Mean nearest-neighbour distance and density for a set of crystals of two elements

Below are calculated values of mean nearest-neighbour distance and density for 15 crystals of two elements. The calculations used MACE-MPA-0 in MACE 0.3.16. Mean atomic masses are taken from the formulas.

| crystal | structure | mean atomic mass (u) | mean nearest-neighbour distance (Å) | density (g/cm³) |
|---|---|---|---|---|
| VO2 | Pnma | 27.6 | 1.881 | 4.0 |
| GeC | wurtzite | 42.3 | 2.003 | 5.7 |
| Ta8C5 | R-3m | 116.0 | 2.182 | 14.8 |
| Sc2O | I4_1/amd | 35.3 | 2.227 | 3.7 |
| SiSe2 | P3_121 | 62.0 | 2.315 | 3.9 |
| Si3Sn | P-4m2 | 50.7 | 2.456 | 3.5 |
| Nb2Se5 | I4/mmm | 83.0 | 2.469 | 3.4 |
| Pb6C5 | C2/m | 118.5 | 2.479 | 10.6 |
| NiSe | NiAs type | 68.8 | 2.509 | 7.3 |
| Fe3Ni | Cu3Au type | 56.6 | 2.540 | 8.1 |
| La2Co3 | Cmce | 90.9 | 2.636 | 7.8 |
| W6Mo | R-3 | 171.3 | 2.745 | 17.8 |
| ScRh | CsCl type | 73.9 | 2.793 | 7.3 |
| ScAl | CsCl type | 36.0 | 2.940 | 3.1 |
| GdAs | rock salt | 116.1 | 2.951 | 7.5 |

Of all entries, W6Mo shows the highest density (17.8 g/cm³). The lowest density belongs to ScAl (3.1 g/cm³). In this table, the mean atomic mass tends to be higher where the density is higher. Compare GeC with Nb2Se5. The density of GeC is higher, at 5.7 g/cm³ versus 3.4 g/cm³. Its mean atomic mass, at 42.3 u versus 83.0 u, is lower all the same. The volume per atom of Nb2Se5 is 40.6 Å³. For GeC it is 12.4 Å³. This is why Nb2Se5 is the less dense of the two despite its heavier atoms. Density is mean atomic mass divided by volume per atom. Averaged over the 3 crystals that contain carbon, the density is 10.4 g/cm³. Averaged over all others, it is 6.5 g/cm³.